Crystals that contain aluminium and their formation energy, density and volume per atom

Each of the 8 crystals that contain aluminium below appears with its formation energy, density and volume per atom, computed with PBE in Quantum ESPRESSO.

| crystal | structure | formation energy (eV/atom) | density (g/cm³) | volume per atom (Å³) |
|---|---|---|---|---|
| Al3Pb | Cu3Au type | 0.287 | 5.6 | 21.543 |
| Zr2HfAl3Ni3 | Amm2 | -0.650 | 7.1 | 15.961 |
| AlBi3O6 | Cm | -1.448 | 8.3 | 14.973 |
| AlCoAg | I4mm | -0.079 | 7.7 | 13.992 |
| AlCu | P3m1 | -0.058 | 5.4 | 13.852 |
| AlGaBN3 | P3m1 | -0.683 | 4.4 | 9.496 |
| AlH3 | R-3c | -0.015 | 1.4 | 8.633 |
| AlB5N6 | R3 | -1.052 | 3.4 | 6.681 |

Among these crystals, the largest volume per atom belongs to Al3Pb, at 21.543 Å³, and the smallest to AlB5N6, at 6.681 Å³. Crystals with a higher density mostly have a larger volume per atom as well. Compared with Al3Pb, AlBi3O6 has the higher density (8.3 g/cm³ against 5.6 g/cm³), but its volume per atom, 14.973 Å³, is smaller than the 21.543 Å³ of Al3Pb. Dividing the mean atomic mass in u by the volume per atom in Å³ and multiplying by 1.6605 yields the density in g/cm³.

With PBE, volumes usually come out a little too large, and densities correspondingly a little too low.